Calculated change in volume per atom and distance to the site's neighbours: bismuth-doped crystals

Calculations with PET-OMAD-S+D3(BJ) in UPET 0.3.1 gave change in volume per atom and distance to the site's neighbours for 12 bismuth-doped crystals. The table collects the results.

```
crystal     crystal structure                      defect  change in volume (%)  mean distance to neighbours (Å)
WMoTe2Se2               P-6m2  Bi-doped, cell of 24 atoms                   1.9                           2.7950
Sb4Te3Se3                 P-1  Bi-doped, cell of 30 atoms                   0.8                           3.0425
MoSeS                    P3m1  Bi-doped, cell of 36 atoms                   1.0                           2.8495
Ba2TiSnO6                Amm2  Bi-doped, cell of 40 atoms                   3.6                           2.1710
MgCdHg2Se4               Pmm2  Bi-doped, cell of 32 atoms                   1.3                           2.7616
WMoS4                   P-6m2  Bi-doped, cell of 24 atoms                   5.0                           2.6258
Mg2ZnCdO4                Amm2  Bi-doped, cell of 32 atoms                  -0.2                           2.2586
SiC                       R3m  Bi-doped, cell of 40 atoms                   3.2                           2.1203
WTeSe                   P-6m2  Bi-doped, cell of 24 atoms                   1.9                           2.8024
Sb2Te2Se                 C2/m  Bi-doped, cell of 30 atoms                  -0.3                           3.0774
SnO2                 I4_1/amd  Bi-doped, cell of 30 atoms                   2.6                           2.1845
MoTeSe                  P-3m1  Bi-doped, cell of 24 atoms                   1.7                           2.8070
```

The change in volume per atom ranges from -0.3 % for Bi-doped Sb2Te2Se to 5.0 % for Bi-doped WMoS4. Crystals with a larger change in volume per atom mostly have a smaller distance to the site's neighbours. The rule has exceptions. Compare Bi-doped WTeSe with Bi-doped Mg2ZnCdO4. The change in volume per atom of Bi-doped WTeSe is larger: 1.9 % against -0.2 %. The distance to the site's neighbours of Bi-doped WTeSe is larger: 2.8024 Å against 2.2586 Å. The mean change in volume per atom is 1.2 % for crystals that contain selenium. There are 7 of them. The remaining crystals average 2.8 %.